The table collects the calculated band gap, electron affinity and ionisation energy of 14 films that contain magnesium, obtained with LDA as implemented in CP2K 2026.2. The crystal structures had previously been relaxed with r2SCAN.

```
crystal            crystal structure    film  band gap (eV)  electron affinity (eV)  ionisation energy (eV)
MgCd3O4(010)                    Amm2   8.6 Å          0.723                   4.955                     5.7
MgCdSe2(11-20)                  R-3m   7.9 Å          0.389                   4.832                     5.2
MgS2(11-20)                     R-3m   7.9 Å          0.967                   4.290                     5.3
Mg2PCl(11-20)                  P-6m2  13.4 Å          1.034                   4.131                     5.2
Mg3Se2S(10-10)                 P-3m1   9.8 Å          0.434                   4.050                     4.5
MgZnO2(010)                       Cm   6.5 Å          2.007                   3.937                     5.9
MgCdS2(11-20)                    R3m   6.1 Å          2.190                   3.934                     6.1
MgCdTe2(11-20)                  P3m1   9.2 Å          2.004                   3.830                     5.8
MgTe(10-10)                 wurtzite  11.9 Å          2.294                   3.824                     6.1
MgS(10-10)                    P6_3mc   3.5 Å          0.999                   3.778                     4.8
MgZn2Se3(11-20)                 P3m1   6.1 Å          2.062                   3.777                     5.8
Mg2Ge(111)              antifluorite  14.7 Å          0.594                   2.709                     3.3
Cs2MgCdBr6(10-10)              P-3m1   6.6 Å          3.369                   2.642                     6.0
MgTiO3(0001)                     R-3   9.2 Å          3.583                   2.457                     6.0
```

In most cases, the band gap is larger where the ionisation energy is higher. An exception to this tendency is provided by MgCd3O4(010) and Mg2PCl(11-20): MgCd3O4(010) has the higher ionisation energy of the two (5.7 eV against 5.2 eV), yet its band gap (0.723 eV) is smaller than that of Mg2PCl(11-20) (1.034 eV). The band gap is largest for MgTiO3(0001) (3.583 eV) and smallest for MgCdSe2(11-20) (0.389 eV).